The effective hole mass, minimum direct gap and effective electron mass shown below were not measured but calculated, with PBEsol in Quantum ESPRESSO, for 11 crystals that contain aluminium. One column needs no calculation at all: the mean atomic mass comes straight from the formula of each crystal.

| crystal | hole mass (mₑ) | minimum direct gap (eV) | mean atomic mass (u) | electron mass (mₑ) |
|---|---|---|---|---|
| Al2SnO5 (Pnma) | 4.0 | 2.58 | 32 | 0.361 |
| Al2B3N5 (R3m) | 1.0 | 3.54 | 16 | 0.445 |
| YAlN2 (P-4m2) | 1.2 | 2.17 | 36 | 0.288 |
| Sc3Zn2AlO8 (R-3m) | 0.9 | 3.24 | 30 | 0.382 |
| Al2GaIn3N6 (P31m) | 0.3 | 0.74 | 46 | 0.120 |
| Al6SbAs2P3 (C2) | 0.3 | 1.05 | 44 | 0.277 |
| Sc5Al3N8 (P-6m2) | 0.4 | 1.95 | 26 | 0.550 |
| Al3Ga5N8 (Cm) | 0.5 | 2.62 | 34 | 0.225 |
| Al2Ga4AsP5 (Pmm2) | 0.2 | 1.45 | 47 | 0.357 |
| Al4Sb3As (P-4m2) | 0.2 | 0.84 | 69 | 0.155 |
| Sc2AlInO6 (R3) | 1.6 | 3.88 | 33 | 0.493 |

If we sort the table by minimum direct gap, Sc2AlInO6 comes out on top with 3.88 eV, and Al2GaIn3N6 sits at the bottom with 0.74 eV. The effective hole mass and the minimum direct gap generally go up together here: where the effective hole mass is larger, the minimum direct gap is usually larger too. We should not expect the rule to hold for every pair. For Al2SnO5 and Al2B3N5, the effective hole mass values are 4.0 mₑ and 1.0 mₑ, so Al2SnO5 has the larger one, but the minimum direct gap values are 2.58 eV and 3.54 eV, and the minimum direct gap of Al2SnO5 is smaller. If we separate the crystals that contain arsenic from the others, we find a mean minimum direct gap of 1.11 eV for these 3 and 2.59 eV for the remaining ones.